Calculated maximum gap near the Fermi level, distance to the site's neighbours, change in volume per atom and substitution energy of silicon-doped crystals

The table lists the maximum gap near the Fermi level, distance to the site's neighbours, change in volume per atom and substitution energy of 12 silicon-doped crystals, calculated with PBEsol in VASP.

| crystal | crystal structure | defect | max. gap near the Fermi level (eV) | mean distance to neighbours (Å) | change in volume (%) | substitution energy (eV) |
|---|---|---|---|---|---|---|
| AlGa2P3 | P6_3mc | Si-doped, cell of 36 atoms | 1.0 | 2.40 | 0.60 | 2.3 |
| AlN | P6_3/mmc | Si-doped, cell of 32 atoms | 2.5 | 1.88 | −0.09 | 3.1 |
| AlCuTe2 | I-42d | Si-doped, cell of 32 atoms | 0.3 | 2.68 | 0.21 | 1.8 |
| BN | wurtzite | Si-doped, −0.75% biaxial strain in the (0001) plane, cell of 36 atoms | 2.6 | 1.82 | 2.57 | 11.8 |
| Ga2AsP | R3m | Si-doped, cell of 32 atoms | 0.8 | 2.37 | −0.26 | 1.3 |
| AlGa2N3 | I-4m2 | Si-doped, cell of 30 atoms | 2.4 | 1.78 | 0.03 | 1.9 |
| ScAlN2 | R-3m | Si-doped, cell of 28 atoms | 0.6 | 1.99 | −1.31 | 1.5 |
| AlP | wurtzite | Si-doped, cell of 36 atoms | 1.5 | 2.42 | 0.69 | 2.6 |
| Mg2GeO4 | spinel | Si-doped, cell of 56 atoms | 3.4 | 1.68 | −0.83 | −3.0 |
| Zn2GaCuS4 | I-42m | Si-doped, cell of 32 atoms | 1.1 | 2.29 | 0.36 | 1.9 |
| Al2GaInN4 | Pm | Si-doped, cell of 32 atoms | 1.6 | 1.78 | −0.53 | −0.4 |
| Sc3AlN4 | I4/mmm | Si-doped, cell of 32 atoms | 0.5 | 2.12 | 0.21 | 1.5 |

The change in volume per atom is largest for Si-doped BN, at 2.57 %, and smallest for Si-doped ScAlN2, at −1.31 %. Crystals with a larger change in volume per atom generally have a higher substitution energy as well, though not without exception. The tendency does not hold for Si-doped Zn2GaCuS4 and Si-doped AlN. Although Si-doped Zn2GaCuS4 has a larger change in volume per atom (0.36 %, against −0.09 % for Si-doped AlN), its substitution energy of 1.9 eV is lower than the 3.1 eV of Si-doped AlN. Another exception is Si-doped Al2GaInN4, whose change in volume per atom of −0.53 % is larger than the −1.31 % of Si-doped ScAlN2, while its substitution energy of −0.4 eV is nonetheless lower than that of Si-doped ScAlN2, which is 1.5 eV.

All defects are taken as neutral. Their energies refer to exchange of atoms with the pure elements.